**A computational survey of volume per atom, refractive index and band gap in crystals that contain cadmium**

The table gives the volume per atom, refractive index and band gap of 13 crystals that contain cadmium, all of which I computed at the PBE level using VASP.

```
crystal                   volume per atom (Å³)  long-wavelength refractive index  band gap (eV)
MgIn4CdO8 (F-43m)                       13.905                               2.1          1.319
ZnAl4CdO8 (F-43m)                       10.348                               1.9          3.109
CdAl2O4 (spinel)                        10.876                               1.9          2.671
CdZnS2 (Pmn2_1)                         23.013                               2.5          1.394
Zn3CdF8 (Pm-3m)                         11.661                               1.7          2.991
KCdF3 (cubic perovskite)                17.869                               1.5          3.057
CdPbF4 (R-3m)                           15.791                               1.8          3.226
MgCdTe2 (P-4m2)                         35.326                               2.6          1.374
Zn2CdS3 (Cmc2_1)                        21.976                               2.4          1.660
CdF2 (rutile)                           16.131                               1.6          2.882
Zn5CdS6 (P31m)                          21.083                               2.4          1.831
CdPtF6 (R-3)                            14.915                               1.7          2.044
Mg3CdF8 (Pm-3m)                         11.271                               1.5          4.569
```

I observe a tendency for the refractive index to decrease as the band gap increases, with some exceptions. An exception: ZnAl4CdO8 has a larger band gap than CdF2 (3.109 eV against 2.882 eV), yet its refractive index of 1.9 is higher than the 1.6 of CdF2. I find a mean refractive index of 1.6 for the 6 crystals that contain fluorine, and of 2.3 for all others.

As is usual for PBE, the band gaps reported here are likely smaller than the measured values.